# Crystals of two elements: calculated mean nearest-neighbour distance and density of states near the Fermi level

Calculated values of the mean nearest-neighbour distance and density of states near the Fermi level are reported for 9 crystals of two elements. VASP was used throughout, with MS0 as the method. The mean atomic mass is included for reference and is derived from the chemical formula rather than from the calculations.

```
crystal	structure	mean nearest-neighbour distance (Å)	DOS within 0.2 eV of the Fermi level (states/eV per atom)	mean atomic mass (u)
GaIr	R-3m	2.60	0.55	131
ZrO	rock salt	2.29	0.46	54
Ru3W	P6_3/mmc	2.68	1.01	122
Y2C	R-3m	2.49	0.69	63
GaIr	Pnma	2.55	0.45	131
Hf2N	Pnnm	2.22	0.44	124
NbMo3	Fm-3m	2.75	0.53	95
IrRu3	P6_3/mmc	2.64	0.81	124
Ru3Mo	P6_3/mmc	2.67	0.96	100
```

- Of all entries, NbMo3 shows the largest mean nearest-neighbour distance (2.75 Å) and Hf2N the smallest (2.22 Å).
- Crystals with a larger mean nearest-neighbour distance tend to have a higher density of states near the Fermi level as well.
- This tendency does not hold for NbMo3 and IrRu3. Although NbMo3 has the larger mean nearest-neighbour distance of the two (2.75 Å against 2.64 Å), its density of states near the Fermi level, 0.53 states/eV per atom, is lower than that of IrRu3, 0.81 states/eV per atom.